This table covers 9 crystals of space group P-62m. The columns give mean nearest-neighbour distance and formation energy, calculated with PET-OMat-S using UPET 0.3.1.

| crystal | mean nearest-neighbour distance (Å) | formation energy (eV/atom) |
|---|---|---|
| Ta3NbW2C6 | 2.24 | -0.2210 |
| CrNiP | 2.30 | -0.3392 |
| Mn3Co3AsP2 | 2.30 | -0.4917 |
| CoWGe | 2.41 | 0.0529 |
| HfGaCo | 2.57 | -0.5543 |
| HfRuSi | 2.57 | -0.9284 |
| KS | 2.67 | -0.9529 |
| SrLiP | 2.90 | -0.9673 |
| K5AgSe3 | 3.01 | -0.8648 |

- On the whole, the mean nearest-neighbour distance drops as the formation energy rises.
- The tendency does not hold for K5AgSe3 and KS. K5AgSe3 has a higher formation energy (-0.8648 eV/atom vs. -0.9529 eV/atom). Its mean nearest-neighbour distance is nonetheless larger (3.01 Å vs. 2.67 Å).
- The 3 crystals that contain cobalt have a mean formation energy of -0.3310 eV/atom. The others average -0.7123 eV/atom.